In this example, 15 crystals that contain vanadium are compared. Their mean nearest-neighbour distance and density were calculated with SevenNet-0, using SevenNet. The mean atomic mass in the table is not a result of the calculations. It follows directly from the formula.

```
crystal       structure  mean atomic mass (u)  mean nearest-neighbour distance (Å)  density (g/cm³)
Ta3V2N5           P-6m2                 71.48                                2.169             11.6
VNiPt2Si2        Pmc2_1                 92.66                                2.425             11.2
HfVCN             I-4m2                 63.86                                2.141              9.9
VFeBi      half-Heusler                105.26                                2.581              9.9
ZrTaNbVC4           R3m                 58.01                                2.207              8.6
VMo2N3            P-6m2                 47.48                                2.133              8.1
Nb2V3Mo            R-3m                 72.43                                2.684              7.7
TaVSi2AsP          P4mm                 65.66                                2.522              7.3
NbVN2            P4/mmm                 42.97                                2.154              7.1
Ce2NbVO8            I-4                 46.01                                1.966              5.8
V2C           CdI2 type                 37.96                                2.022              5.7
Ti4VN5             Immm                 31.24                                2.107              5.5
GdVO4          I4_1/amd                 45.36                                1.845              5.3
NaVS2               R3m                 34.51                                2.557              3.1
MgV2O6             C2/m                 24.69                                1.764              2.9
```

The lowest density in this set, 2.9 g/cm³, belongs to MgV2O6, and the highest density, 11.6 g/cm³, belongs to Ta3V2N5. When the crystals are compared in pairs, the one with the higher mean atomic mass usually also has the higher density.

An exception to this tendency is formed by Nb2V3Mo and HfVCN. The mean atomic mass of Nb2V3Mo is higher (72.43 u against 63.86 u), yet its density (7.7 g/cm³) is lower than that of HfVCN (9.9 g/cm³). Although the atoms of Nb2V3Mo are heavier, it is the less dense of the two. This is explained by the room they take up: the volume per atom is 15.7 Å³ for Nb2V3Mo, compared with 10.7 Å³ for HfVCN. Clearly different values of density are obtained for Ta3V2N5 (11.6 g/cm³) and Nb2V3Mo (7.7 g/cm³), even though their mean atomic mass is nearly the same (71.48 u and 72.43 u). The table can be split into the 3 crystals that contain oxygen and the rest. The mean density is 4.7 g/cm³ for the first group and 8.0 g/cm³ for the second.